### Computed shear modulus, bulk modulus, longitudinal speed of sound and elastic constant C11 for crystals that contain gallium

This table brings together 16 crystals that contain gallium and their shear modulus, bulk modulus, longitudinal speed of sound and elastic constant C11. The numbers come from PBE+D3(BJ) calculations run in CP2K 2026.2.

\begin{tabular}{lrrrr}
\hline
crystal & shear modulus (GPa) & bulk modulus (GPa) & longitudinal speed of sound (km/s) & C11 (GPa) \\
\hline
Ga2In2Bi3As (R3m) & 15 & 41.30 & 3.037 & 63 \\
GaPO4 (I-4) & 19 & 26.64 & 4.061 & 53 \\
Ga2In2Sb3As (R3m) & 22 & 47.04 & 3.737 & 79 \\
GaInSbAs (R3m) & 23 & 48.43 & 3.812 & 78 \\
GaInSb2 (R3m) & 23 & 44.21 & 3.703 & 78 \\
AlGaIn2Sb4 (R3m) & 24 & 45.60 & 3.837 & 80 \\
Ca2LiGa (Heusler) & 24 & 31.07 & 4.937 & 52 \\
Al2GaSb2As (P3m1) & 30 & 56.29 & 4.633 & 99 \\
GaCu2BSe4 (I-4) & 34 & 79.00 & 4.704 & 110 \\
Ga4SbPN2 (I-42m) & 35 & 94.21 & 5.064 & 140 \\
Ga4As3P (P-43m) & 46 & 70.73 & 5.160 & 113 \\
GaBSbAs (R3m) & 56 & 78.88 & 5.247 & 162 \\
GaIn2N3 (I-4m2) & 62 & 141.04 & 5.835 & 243 \\
GaInO3 (P6\_3/mmc) & 72 & 173.45 & 6.464 & 260 \\
Al2GaInO6 (R3) & 107 & 194.87 & 7.747 & 383 \\
GaAlN2 (P-4m2) & 111 & 188.17 & 8.468 & 373 \\
\hline
\end{tabular}

If you sort the crystals by longitudinal speed of sound, the shear modulus generally climbs along with it, if not at every single step. GaPO4 goes against this: its longitudinal speed of sound is higher than that of GaInSb2 (4.061 km/s against 3.703 km/s), yet its shear modulus is lower (19 GPa against 23 GPa).